The 15 zirconium-doped crystals in the table are listed with their change in volume per atom and substitution energy. These were obtained from calculations with r2SCAN+D3(BJ) in the unnamed plane-wave code.

| crystal | crystal structure | defect | change in volume (%) | substitution energy (eV) |
|---|---|---|---|---|
| In2Si2O7 | C2/m | Zr-doped, cell of 44 atoms | 1.073 | -3.23 |
| Cu2ZnSnSe4 | I-42m | Zr-doped, cell of 40 atoms | -0.158 | -2.33 |
| NbS3 | P-1 | Zr-doped, cell of 32 atoms | -0.177 | -1.46 |
| Y3Sc4N7 | R3m | Zr-doped, cell of 42 atoms | -1.108 | -0.74 |
| MoSe2 | P6_3/mmc | Zr-doped, cell of 24 atoms | 2.014 | -0.73 |
| Mg3Nb6O11 | P-3m1 | Zr-doped, cell of 40 atoms | 0.667 | -0.66 |
| WS2 | P6_3/mmc | Zr-doped, cell of 24 atoms | 2.129 | -0.66 |
| Nb6AsP5 | C2 | Zr-doped, cell of 60 atoms | 0.541 | -0.34 |
| HfTe2 | CdI2 type | Zr-doped, cell of 27 atoms | -0.010 | -0.23 |
| HfS3 | P2_1/m | Zr-doped, cell of 48 atoms | 0.207 | -0.19 |
| Hf2TeSeS2 | P3m1 | Zr-doped, cell of 24 atoms | 0.085 | -0.05 |
| Y3Al2GaIn2N8 | Cm | Zr-doped, cell of 32 atoms | -1.735 | -0.01 |
| HfNbSnS6 | P3m1 | Zr-doped, cell of 36 atoms | 0.068 | 0.07 |
| YSc2In2N5 | R3m | Zr-doped, cell of 40 atoms | -0.994 | 0.16 |
| Ba2LaTaO6 | R-3 | Zr-doped, cell of 40 atoms | 0.836 | 1.78 |

Highest value of change in volume per atom: Zr-doped WS2, 2.129 %. Lowest value: Zr-doped Y3Al2GaIn2N8, -1.735 %. Between the change in volume per atom and the substitution energy there is no clear relation in this data. Of the crystals in the table, 3 contain yttrium. Their mean change in volume per atom is -1.279 %, against 0.606 % for the remaining ones.

The defects are neutral, and their energies refer to atoms exchanged with the pure elements.